## Computed transverse speed of sound and elastic constant C33 across crystals of three elements

For 16 crystals of three elements, we calculated transverse speed of sound and elastic constant C33 with PBEsol, using VASP. The results are given in the following table.

| crystal | structure | transverse speed of sound (km/s) | C33 (GPa) |
|---|---|---|---|
| TaVN | P4/nmm | 3.72 | 494 |
| Sc3AlN4 | I4/mmm | 6.21 | 431 |
| Pt2SiGe | P4mm | 2.27 | 383 |
| TiAlCo2 | P4/mmm | 3.75 | 270 |
| Ti2PtSi2 | P4/mbm | 3.64 | 226 |
| CoPdSi4 | P4/mmm | 3.10 | 211 |
| AgAsN2 | I-42d | 2.52 | 176 |
| MgSnN2 | I-42d | 3.41 | 173 |
| NiCu2Ag | P4mm | 2.16 | 171 |
| InCuAg2 | P3m1 | 1.61 | 158 |
| ZnHgS2 | R3m | 1.90 | 121 |
| Hg6SeS5 | P3m1 | 1.43 | 91 |
| GaAuTe2 | I-42d | 1.67 | 70 |
| Hg3TeS2 | I-4m2 | 1.31 | 61 |
| K2PdF4 | P4/mmm | 1.95 | 42 |
| CsSbF6 | R-3 | 1.25 | 27 |

Among these crystals, Sc3AlN4 has the highest transverse speed of sound (6.21 km/s), while CsSbF6 has the lowest (1.25 km/s). When the crystals are compared pairwise, the one with the higher transverse speed of sound mostly has the higher elastic constant C33 too. Not every pair follows the rule. For MgSnN2 the transverse speed of sound is 3.41 km/s and for Pt2SiGe it is 2.27 km/s, yet the elastic constant C33 of MgSnN2 (173 GPa) is lower than that of Pt2SiGe (383 GPa). The comparison of K2PdF4 with InCuAg2 also runs against the tendency. Although the transverse speed of sound of K2PdF4 is higher (1.95 km/s against 1.61 km/s), its elastic constant C33 of 42 GPa is lower than the 158 GPa found for InCuAg2. The transverse speed of sound is almost equal for TaVN (3.72 km/s) and TiAlCo2 (3.75 km/s), whereas the elastic constant C33 is 494 GPa for the former and 270 GPa for the latter.